Listed here are 7 crystals of space group P3m1 that contain carbon together with their band gaps, as calculated in GPAW 26.7.0 at the PW91 level. Structural relaxation was carried out separately, with PBEsol, before these values were calculated. No calculation is needed for the mean atomic mass, which is determined by the formula.

```
crystal  band gap (eV)  mean atomic mass (u)
HfWCN             0.00                    97
Si7PbC8           0.23                    31
AlGaCO            0.00                    31
Si7SnC8           0.84                    26
NbSi7C8           0.00                    24
Si7GeC8           2.01                    23
SiC               2.00                    20
```

Moving one element down its group gives the series Si7GeC8 2.01 eV, Si7SnC8 0.84 eV, Si7PbC8 0.23 eV. The band gap goes down at each step. Where the band gap is larger, the mean atomic mass is usually lower, although the relation is not strict. The tendency does not hold for Si7PbC8 and NbSi7C8. Although Si7PbC8 has a larger band gap (0.23 eV, against 0.00 eV for NbSi7C8), its mean atomic mass of 31 u is higher than the 24 u of NbSi7C8.